The data set covers 20 crystals that contain chlorine. Their minimum direct gaps are computed values, from HSE03 calculations run in VASP. All structures were relaxed with PBEsol in an earlier step, and were not relaxed again for these calculations. Mean atomic mass depends only on the formula, so it is listed as given rather than computed.

| crystal | mean atomic mass (u) | minimum direct gap (eV) |
|---|---|---|
| K2GaAuCl6 (Fm-3m) | 56 | 0.19 |
| Sr3NCl3 (Pm-3m) | 55 | 1.78 |
| Cs2Pb2Br3Cl3 (Pmmm) | 103 | 2.07 |
| AlCuAsCl (R3m) | 50 | 2.08 |
| Cu4I3Cl (Cm) | 84 | 2.10 |
| Sr3PCl3 (Pm-3m) | 57 | 2.13 |
| CdSnPbCl6 (P312) | 72 | 2.47 |
| CsCu2Cl3 (Cmcm) | 61 | 3.50 |
| K2SnCl6 (Fm-3m) | 46 | 3.51 |
| CaSnPbCl6 (P312) | 64 | 3.58 |
| Rb2SnCl6 (Fm-3m) | 56 | 3.61 |
| Ag6ICl5 (Cmmm) | 79 | 3.66 |
| Cs2SnCl6 (Fm-3m) | 66 | 3.71 |
| Mg2BrCl3 (P-6m2) | 39 | 3.93 |
| ScCl3 (P6_3/m) | 38 | 4.34 |
| BaHCl (P6_3/mmc) | 58 | 4.38 |
| CaHCl (P6_3/mmc) | 26 | 4.60 |
| LuCl3 (P6_3/m) | 70 | 4.93 |
| YCl3 (P6_3/m) | 49 | 5.12 |
| LaCl3 (P6_3/m) | 61 | 5.56 |

The mean atomic mass of a crystal here gives little indication of its minimum direct gap. The largest minimum direct gap in the table belongs to LaCl3 (5.56 eV), and the smallest to K2GaAuCl6 (0.19 eV).